### Volume per atom and elastic constant C11 of crystals that contain ruthenium

The following table gathers 12 crystals that contain ruthenium. For each of them, the volume per atom and elastic constant C11 were obtained by calculation with PET-MAD-S 1.6 in UPET 0.3.1. It should be kept in mind that such calculations say nothing about whether each of these crystals can actually be made. Some of them exist only on paper.

| crystal | structure | volume per atom (Å³) | C11 (GPa) |
|---|---|---|---|
| RuO2 | rutile | 10.4 | 292 |
| HfRuC | P-62m | 12.4 | 434 |
| TaNb2Ru9 | P4/mmm | 14.6 | 291 |
| Ru2W | cubic Laves | 14.7 | 464 |
| ZrNbRuC | P-6m2 | 14.7 | 352 |
| NbCuPtRu | P4mm | 14.7 | 264 |
| NbAlPtRu | P4mm | 15.0 | 245 |
| NbRu2 | I4/mmm | 15.1 | 387 |
| TiTaRu2 | P4/mmm | 15.3 | 252 |
| Ru3SiGe4 | P3m1 | 17.6 | 167 |
| PaInRu2 | Heusler | 18.1 | 209 |
| ZnRuP2 | R3m | 18.7 | 124 |

Crystals with a larger volume per atom tend to have a lower elastic constant C11, though the rule is not without exceptions. Exceptions exist, and Ru2W and RuO2 provide one. Although Ru2W has the larger volume per atom of the two, 14.7 Å³ against 10.4 Å³, its elastic constant C11 of 464 GPa is higher than that of RuO2, 292 GPa. The same kind of exception appears when NbRu2 is set beside TaNb2Ru9. Here NbRu2 has the larger volume per atom (15.1 Å³, compared with 14.6 Å³), and yet its elastic constant C11 is higher (387 GPa, compared with 291 GPa). For TaNb2Ru9 the volume per atom is 14.6 Å³, for Ru2W it is 14.7 Å³, hardly different. The elastic constant C11 of the two, 291 GPa and 464 GPa, differs clearly.